## Density and volume per atom of crystals that contain sulfur

Calculations with PBE in VASP give the density and volume per atom for the 9 crystals that contain sulfur in the table below.

| crystal | structure | density (g/cm³) | volume per atom (Å³) |
|---|---|---|---|
| IrS2 | rutile | 7.93 | 17.903 |
| Ga2Ag2TeS3 | C2 | 4.96 | 24.228 |
| Mg3Sn3Se2S4 | P2/c | 4.33 | 22.832 |
| BaFe2S3 | Cmcm | 4.73 | 20.202 |
| GeS2 | rutile | 3.63 | 20.864 |
| ZrVTeS7 | P1 | 4.05 | 20.278 |
| Cu2Se3S | Pm | 5.70 | 19.221 |
| BaPt2S3 | P4_12_12 | 7.05 | 24.480 |
| MnS2 | Pnnm | 4.65 | 14.175 |

For these crystals, the density does not rise or fall in any regular way with the volume per atom. To obtain the density, divide the mean atomic mass by the volume per atom. If the mass is in u and the volume in Å³, the factor 1.6605 converts the result to g/cm³. Of all the crystals in the table, IrS2 has the highest density, 7.93 g/cm³, and GeS2 the lowest, 3.63 g/cm³.